### Band gap, mean nearest-neighbour distance and formation energy of crystals that contain oxygen

Using VASP at the PBEsol level, we have calculated the band gap, mean nearest-neighbour distance and formation energy of 12 crystals that contain oxygen, and the table below sets them side by side.

| crystal | structure | band gap (eV) | mean nearest-neighbour distance (Å) | formation energy (eV/atom) |
|---|---|---|---|---|
| RuO2 | fluorite | 0.6 | 2.0668 | −0.99 |
| Ga2Cd4O7 | P6_3/mmc | 0.0 | 2.0881 | −1.28 |
| Ga2InCu3O6 | C2/m | 0.7 | 1.8930 | −1.32 |
| CaCdS2O8 | Amm2 | 3.5 | 1.6209 | −1.89 |
| Sr2SnPbO6 | P4mm | 0.0 | 2.1801 | −2.00 |
| Ca2AuO3 | C2/m | 0.0 | 2.1553 | −2.05 |
| Sc3InSe2O4 | Amm2 | 0.0 | 2.2618 | −2.47 |
| Sc3BiS2O4 | Amm2 | 1.6 | 2.2660 | −2.47 |
| TiPO4 | Cmcm | 0.0 | 1.6124 | −2.62 |
| Hf2Ta3O10 | C2/m | 0.0 | 2.1095 | −2.90 |
| Zr2HfSiO8 | P-4m2 | 1.8 | 1.9824 | −3.09 |
| Lu2ScTaO7 | Ama2 | 3.3 | 2.0388 | −3.43 |

In the table, RuO2 has the highest formation energy and Lu2ScTaO7 the lowest, with values of −0.99 eV/atom and −3.43 eV/atom respectively. Within this set of crystals, the band gap and the formation energy vary without any clear connection between them.